## Results for crystals that contain strontium: effective electron mass and elastic constant C33

The table lists effective electron mass and elastic constant C33 for 10 crystals that contain strontium, calculated with PBEsol in the unnamed code.

\begin{tabular}{lrrr}
\hline
crystal & structure & electron mass (mₑ) & C33 (GPa) \\
\hline
Ba2SrTi3O9 & P-3m1 & 0.6 & 343.4 \\
Sr3TaAl3Si2O14 & P321 & 0.9 & 204.9 \\
SrGa2Ge2O8 & P-3 & 0.4 & 122.0 \\
Sr2HfTiO6 & P4/mmm & 0.6 & 353.9 \\
Sr2CdSe2F2 & P-4m2 & 0.3 & 75.7 \\
SrAl2Ge2O8 & P-3 & 0.4 & 127.4 \\
SrCu2S2 & I4/mmm & 0.3 & 137.8 \\
SrAlGaS4 & P4/nbm & 0.4 & 115.9 \\
Sr2Cu2SeSF2 & P4mm & 0.3 & 94.4 \\
SrCdSn2P4 & I-4 & 0.1 & 41.8 \\
\hline
\end{tabular}

In general, where the effective electron mass is larger, the elastic constant C33 is higher too. The tendency does not hold for SrAlGaS4 compared with SrCu2S2. Although the effective electron mass of SrAlGaS4 is larger (0.4 mₑ against 0.3 mₑ), its elastic constant C33, 115.9 GPa, is lower than the 137.8 GPa of SrCu2S2.